## Crystals of space group P-42_1m: transverse speed of sound, mean nearest-neighbour distance and Poisson's ratio

The following table contains calculated transverse speed of sound, mean nearest-neighbour distance and Poisson's ratio for 6 crystals of space group P-42_1m. The calculations used SevenNet-l3i5 as implemented in SevenNet.

```
crystal     transverse speed of sound (km/s)  mean nearest-neighbour distance (Å)  Poisson's ratio
MgZnF4                                 3.244                                 2.02             0.31
HfVO4                                  3.433                                 1.96             0.32
ZrGeO4                                 4.173                                 1.96             0.29
GeSnO4                                 3.984                                 1.95             0.27
SnSiO4                                 4.610                                 1.85             0.26
Sr2CdSi2O7                             2.633                                 1.84             0.33
```

Among the crystals listed, the transverse speed of sound gives no clear indication of the mean nearest-neighbour distance. MgZnF4 has the largest mean nearest-neighbour distance in the table, 2.02 Å. The smallest value, 1.84 Å, belongs to Sr2CdSi2O7.